For 7 films that contain boron, the work function and density of states near the Fermi level were calculated with PBEsol, using VASP, and are collected in the table that follows.

\begin{tabular}{lrrrr}
\hline
crystal & crystal structure & film & work function (eV) & DOS within 0.2 eV of the Fermi level (states/eV per atom) \\
\hline
YB2(11-20) & – & 12 Å, Y at the surface & 2.973 & 0.37 \\
Co2Ru5B14(100) & – & 10 Å, Co at the surface & 5.074 & 0.31 \\
MoB(001) & Cmcm & 4.6 Å & 4.316 & 0.81 \\
AlGa2BN4(110) & – & 8 Å, B at the surface & 5.094 & 0.11 \\
FeB(010) & Pnma & 8.8 Å & 4.955 & 0.88 \\
TiB2(11-20) & P6/mmm & 10.6 Å & 4.754 & 0.45 \\
RuB2(100) & – & 10 Å, Ru at the surface & 5.086 & 0.28 \\
\hline
\end{tabular}

The density of states near the Fermi level and the work function tend to move in opposite directions: where the density of states near the Fermi level is higher, the work function is mostly smaller. Consider, as a counterexample, FeB(010) and YB2(11-20). The density of states near the Fermi level is 0.88 states/eV per atom for FeB(010) and 0.37 states/eV per atom for YB2(11-20), whereas the work function is 4.955 eV and 2.973 eV, so the work function of FeB(010) is larger despite its higher density of states near the Fermi level.